# Calculated gap between filled and empty levels, maximum shift of a host atom and outward shift of the neighbours of point defects in crystals that contain silicon

We calculated the gap between filled and empty levels, maximum shift of a host atom and outward shift of the neighbours of 10 point defects in crystals that contain silicon at the GFN1-xTB level with tblite. The values are listed in the table below.

```
crystal   crystal structure                                                               defect  gap between filled and empty levels (eV)  max. shift of a host atom (Å)  mean outward shift of neighbours (Å)
Si                 I4_1/amd  Si vacancy, +1% biaxial strain in the (001) plane, cell of 31 atoms                                     0.000                          0.505                                -0.416
Si4Ge3Sn               P3m1                   Ge-on-Si antisite (next to 4 Ge), cell of 32 atoms                                     0.000                          0.036                                 0.035
Si4SnC5                 R3m                    Sn-on-Si antisite (site 1 of 4), cell of 40 atoms                                     1.775                          0.236                                 0.178
Si5PbC6                  Cm                           Si vacancy (site 4 of 5), cell of 23 atoms                                     0.377                          1.031                                 0.223
SiGe                 Pmc2_1          Ge-on-Si antisite (next to 3 Ge and 1 Si), cell of 24 atoms                                     0.278                          0.039                                 0.033
Si4Ge5Sn               Imm2                          Ge vacancy (next to 4 Si), cell of 29 atoms                                     0.000                          2.305                                -0.623
ZrSi5N8                 I-4                    Zr-on-Si antisite (site 2 of 2), cell of 28 atoms                                     1.571                          0.237                                 0.231
Si3Ge4Sn              P-43m                                  Si-on-Ge antisite, cell of 32 atoms                                     0.074                          0.045                                -0.041
SiGe7                  P3m1                           Ge vacancy (site 5 of 7), cell of 31 atoms                                     0.000                          0.150                                -0.079
Si3Ge5                   Cm                    Ge-on-Si antisite (site 1 of 6), cell of 32 atoms                                     0.018                          0.049                                 0.035
```

- As a rule, though not in every case, the gap between filled and empty levels is larger for crystals whose outward shift of the neighbours is larger.
- The Ge-on-Si antisite in Si4Ge3Sn and the Si-on-Ge antisite in Si3Ge4Sn depart from this trend: the Ge-on-Si antisite in Si4Ge3Sn has the larger outward shift of the neighbours (0.035 Å against -0.041 Å), yet its gap between filled and empty levels is smaller (0.000 eV against 0.074 eV).
- Averaged over the 6 crystals that contain germanium, the gap between filled and empty levels is 0.062 eV. For the other crystals the average is 0.931 eV.